For 13 films that contain oxygen, the table reports the surface energy, ionisation energy, electron affinity and band gap as calculated with PBEsol in Quantum ESPRESSO.

| crystal | crystal structure | film | surface energy (J/m²) | ionisation energy (eV) | electron affinity (eV) | band gap (eV) |
|---|---|---|---|---|---|---|
| SrO(110) | rock salt | 9.1 Å | 1.289 | 3.1 | 1.44 | 1.662 |
| NaAgO(110) | I4/mmm | 19.9 Å | 0.323 | 4.0 | 2.58 | 1.388 |
| Y2Si3N4O3(100) | P-42_1m | 3.8 Å | 1.811 | 5.0 | 2.44 | 2.600 |
| TeO2(001) | P4_32_12 | 9.3 Å | 0.667 | 5.3 | 2.85 | 2.434 |
| MgBeO2(11-20) | P3m1 | 7.5 Å | 0.696 | 5.4 | 1.86 | 3.488 |
| Mg2ZnO3(001) | C2/m | 11.3 Å | 1.425 | 5.6 | 3.65 | 1.990 |
| PtGeO3(010) | Cc | 17.6 Å | 1.366 | 5.8 | 5.43 | 0.403 |
| In2O3(100) | Pbcn | 15.9 Å | 1.158 | 5.9 | 4.92 | 0.964 |
| GaAgO2(110) | I-42d | 7.2 Å | 0.999 | 6.1 | 5.40 | 0.729 |
| Nb2SeCO2(100) | P2_1 | 10.9 Å | 0.500 | 6.5 | 5.85 | 0.607 |
| SiGeN2O(010) | Cm | 8.9 Å | 1.936 | 6.6 | 4.61 | 1.977 |
| GaInO3(11-20) | R3c | 7.9 Å | 1.279 | 6.9 | 5.49 | 1.452 |
| VTlO3(010) | Pbcm | 21.9 Å | 0.227 | 6.9 | 4.29 | 2.655 |

The table shows a tendency for the ionisation energy to be higher when the electron affinity is larger. PtGeO3(010) runs against this trend. Its electron affinity is larger than that of VTlO3(010) (5.43 eV against 4.29 eV), yet its ionisation energy is lower (5.8 eV against 6.9 eV). A further exception involves NaAgO(110) and MgBeO2(11-20): NaAgO(110) has the larger electron affinity (2.58 eV against 1.86 eV), yet its ionisation energy of 4.0 eV is lower than the 5.4 eV of MgBeO2(11-20).